Computed values for films with (110) faces: ionisation energy, minimum direct gap and electron affinity

The following data cover 7 films with (110) faces. Their ionisation energy, minimum direct gap and electron affinity were calculated with HSE06+D3(BJ), using VASP 6.6.1. Before these calculations, the crystal structures were relaxed with PBEsol.

```
crystal,crystal structure,film,ionisation energy (eV),minimum direct gap (eV),electron affinity (eV)
InAs(110),zinc blende,12.9 Å,5.236,1.24,3.997
AlSb(110),zinc blende,4.4 Å,5.594,2.24,3.569
GaCuSe2(110),I-42d,3.9 Å,6.199,2.90,3.298
ZnS(110),zinc blende,3.8 Å,6.759,3.99,2.771
SrTe(110),rock salt,18.7 Å,4.635,2.20,2.462
CuI(110),zinc blende,4.2 Å,5.475,3.28,2.192
LiCl(110),rock salt,10.7 Å,7.690,6.39,1.304
```

The electron affinity ranges from 1.304 eV for LiCl(110) to 3.997 eV for InAs(110). Crystals with a larger electron affinity tend to have a smaller minimum direct gap. One departure from the tendency involves GaCuSe2(110) and SrTe(110). Although GaCuSe2(110) has the larger electron affinity of the two, at 3.298 eV against 2.462 eV, its minimum direct gap of 2.90 eV is larger than the 2.20 eV of SrTe(110).